Crystals of space group P3m1: elastic constant C11 and maximum zone-centre phonon frequency without LO shift

The following table gives elastic constant C11 and maximum zone-centre phonon frequency without LO shift for 14 crystals of space group P3m1. The values were obtained from PET-OMAD-S calculations performed with UPET.

```
crystal     C11 (GPa)  max. phonon at Γ, no LO shift (cm⁻¹)
CaZn2BiAs       84.44                                   180
BaSrHgP2        82.71                                   238
Mg2CdHgTe4      54.27                                   259
AlGa5Bi6        64.02                                   272
AlIn2Sb2P       86.39                                   317
Y3Sc2InP6      155.18                                   336
GePb2C          66.70                                   431
BeCd3Se2S2      76.80                                   565
Ga2BSbAs2      138.18                                   594
TaVN           409.45                                   603
ZrNbCN         459.33                                   702
Si5Ge3PbC3     160.01                                   759
Si7SnC8        423.76                                   900
SrAlSiH        137.55                                  1179
```

Maximum zone-centre phonon frequency without LO shift and elastic constant C11 broadly go together in this set, with a higher maximum zone-centre phonon frequency without LO shift usually matched by a higher elastic constant C11. The tendency does not hold for SrAlSiH and TaVN. Although SrAlSiH has a higher maximum zone-centre phonon frequency without LO shift (1179 cm⁻¹, against 603 cm⁻¹ for TaVN), its elastic constant C11 of 137.55 GPa is lower than the 409.45 GPa of TaVN. The elastic constant C11 ranges from 54.27 GPa for Mg2CdHgTe4 to 459.33 GPa for ZrNbCN. Averaged over the 4 crystals that contain carbon, the elastic constant C11 is 277.45 GPa. For the remaining crystals the mean is 128.90 GPa. With maximum zone-centre phonon frequency without LO shift values of 594 cm⁻¹ and 603 cm⁻¹, Ga2BSbAs2 and TaVN are close in this respect. Their elastic constant C11, however, is 138.18 GPa and 409.45 GPa respectively.